**Change in volume per atom, density of states near the Fermi level, substitution energy and distance to the site's neighbours for a set of indium-doped crystals**

The table lists change in volume per atom, density of states near the Fermi level, substitution energy and distance to the site's neighbours for 9 indium-doped crystals. All values were calculated with LDA in VASP.

| crystal | crystal structure | defect | change in volume (%) | DOS within 0.4 eV of the Fermi level (states/eV per atom) | substitution energy (eV) | mean distance to neighbours (Å) |
|---|---|---|---|---|---|---|
| CoNiSi4 | P4/nmm | In-doped, cell of 48 atoms | 1.666 | 0.210 | 1.9 | 2.46 |
| TiMoSi2 | Pmm2 | In-doped, cell of 32 atoms | 1.608 | 0.505 | 1.6 | 2.83 |
| AlNi | CsCl type | In-doped, cell of 32 atoms | 1.830 | 0.402 | 1.5 | 2.55 |
| ZnBe4Pd | F-43m | In-doped, cell of 24 atoms | 3.444 | 0.145 | 0.9 | 2.62 |
| Ti4AlGeC2 | P-6m2 | In-doped, cell of 32 atoms | 1.614 | 0.372 | 0.8 | 2.91 |
| Si | I4_1/amd | In-doped, cell of 48 atoms | 1.478 | 0.376 | 0.6 | 2.75 |
| Al4CuPt | I422 | In-doped, cell of 24 atoms | 1.658 | 0.357 | 0.6 | 3.01 |
| Ge5Sn | P3m1 | In-doped, cell of 24 atoms | -0.427 | 0.112 | 0.2 | 2.56 |
| MgSc4Al2Cd | R-3m | In-doped, cell of 32 atoms | -0.078 | 0.683 | -0.8 | 2.95 |

The largest change in volume per atom is found for In-doped ZnBe4Pd (3.444 %), the smallest for In-doped Ge5Sn (-0.427 %). Where the change in volume per atom is larger, the substitution energy is usually higher as well.

The trend is not followed by In-doped ZnBe4Pd and In-doped CoNiSi4. The change in volume per atom of In-doped ZnBe4Pd is larger (3.444 %, against 1.666 % for In-doped CoNiSi4), while the substitution energy of In-doped ZnBe4Pd, at 0.9 eV, is lower than the 1.9 eV of In-doped CoNiSi4. For In-doped CoNiSi4 and In-doped Al4CuPt, the change in volume per atom is nearly identical (1.666 %, 1.658 %), while the substitution energy is clearly different (1.9 eV, 0.6 eV). The defects are neutral. Their energies are for atoms exchanged with the pure elements.